Crystals of space group P-3m1, calculated minimum direct gap and mean nearest-neighbour distance

The table below lists the minimum direct gap and mean nearest-neighbour distance of 11 crystals of space group P-3m1, as calculated with PBE in SIESTA.

<table>
<tr><th>crystal</th><th>minimum direct gap (eV)</th><th>mean nearest-neighbour distance (Å)</th></tr>
<tr><td>AlGa2InO6</td><td>1.849</td><td>1.99</td></tr>
<tr><td>Mg2ZnO3</td><td>2.966</td><td>2.14</td></tr>
<tr><td>YScF6</td><td>5.706</td><td>2.17</td></tr>
<tr><td>NaLiTa2O4</td><td>1.636</td><td>2.18</td></tr>
<tr><td>Ba3MgNb2O9</td><td>2.876</td><td>2.18</td></tr>
<tr><td>Ba3CaNb2O9</td><td>2.800</td><td>2.20</td></tr>
<tr><td>Cs4CuRhC4</td><td>1.004</td><td>2.25</td></tr>
<tr><td>Cs4AuRhC4</td><td>0.924</td><td>2.27</td></tr>
<tr><td>Cs4AgRhC4</td><td>1.037</td><td>2.27</td></tr>
<tr><td>Si2Ge</td><td>1.099</td><td>2.39</td></tr>
<tr><td>Ba2GeTe3</td><td>0.626</td><td>3.34</td></tr>
</table>

Crystals with a larger mean nearest-neighbour distance mostly have a smaller minimum direct gap. An exception is found in YScF6 and AlGa2InO6: YScF6 has the larger mean nearest-neighbour distance of the two (2.17 Å against 1.99 Å), yet its minimum direct gap is larger than that of AlGa2InO6 (5.706 eV against 1.849 eV). A further exception is given by Si2Ge and Cs4CuRhC4. The larger mean nearest-neighbour distance is found for Si2Ge (2.39 Å against 2.25 Å), yet its minimum direct gap (1.099 eV) is larger than that of Cs4CuRhC4 (1.004 eV). The 3 crystals that contain rhodium have a mean minimum direct gap of 0.988 eV, the others one of 2.445 eV. Of the crystals listed, YScF6 has the largest minimum direct gap, at 5.706 eV, and Ba2GeTe3 the smallest, at 0.626 eV.